## Lattice parameter a and formation energy for a set of crystals of space group P2 that contain oxygen

For 10 crystals of space group P2 that contain oxygen, the table gives the lattice parameter a and formation energy as obtained from r2SCAN calculations carried out with VASP 6.6.1. The mean atomic mass in the table is not a result of the calculations but follows directly from the chemical formula.

```
crystal       a (Å)  formation energy (eV/atom)  mean atomic mass (u)
Si3GeO8      4.1341                     -2.5883                  23.7
TiV2WO8      4.5574                     -2.7475                  38.5
SiSn3O8      4.5788                     -2.0644                  42.7
Sc2TaNbO8    4.8215                     -3.4610                  41.0
ZrHfNb2O8    4.8216                     -3.2461                  48.6
SiGe2Sn3O12  5.1099                     -1.8116                  40.1
Y2TaNbO8     5.1155                     -3.5617                  48.3
GeSnO4       5.1172                     -1.6049                  42.6
La2TaNbO8    5.3101                     -3.5237                  56.6
SiGePbO6     5.4096                     -1.7426                  44.9
```

Of the crystals listed, SiGePbO6 has the largest lattice parameter a, 5.4096 Å, and Si3GeO8 the smallest, 4.1341 Å. If the crystals are compared in pairs, the one with the larger lattice parameter a mostly has the higher mean atomic mass too. The trend does not hold for SiGe2Sn3O12 and SiSn3O8. With 5.1099 Å, SiGe2Sn3O12 has the larger lattice parameter a (against 4.5788 Å for SiSn3O8), but its mean atomic mass is lower: 40.1 u against 42.7 u. The series Sc2TaNbO8 4.8215 Å, Y2TaNbO8 5.1155 Å, La2TaNbO8 5.3101 Å replaces a single element by the next one down its group, and each step raises the lattice parameter a.